### Crystals of space group P4/mmm: density and volume per atom

Below are density and volume per atom of 7 crystals of space group P4/mmm, calculated with PET-OMat-S using UPET 0.3.1. The mean atomic mass is not a calculated result. It follows from the formula.

| crystal | density (g/cm³) | volume per atom (Å³) | mean atomic mass (u) |
|---|---|---|---|
| ScAl2GaN4 | 4.82 | 9.68 | 28.08 |
| Al2Mo | 4.34 | 19.14 | 49.97 |
| Mn3Zn2Al | 6.64 | 13.44 | 53.76 |
| AlNi2Ge | 7.32 | 12.30 | 54.25 |
| NaLaAsI | 4.76 | 31.70 | 90.93 |
| AgRu | 11.01 | 15.76 | 104.47 |
| MnFe2Pt3 | 14.56 | 14.29 | 125.31 |

MnFe2Pt3 and Al2Mo mark the two ends of the range in density, with 14.56 g/cm³ and 4.34 g/cm³. As a rule, the entries with a higher density are also those with a higher mean atomic mass.

Mn3Zn2Al and NaLaAsI go against this: Mn3Zn2Al has the higher density of the two (6.64 g/cm³ against 4.76 g/cm³), yet its mean atomic mass is lower, 53.76 u against 90.93 u. The lower density of NaLaAsI comes entirely from the space its atoms occupy. Its volume per atom is 31.70 Å³, compared with 13.44 Å³ for Mn3Zn2Al, and this more than offsets its heavier atoms.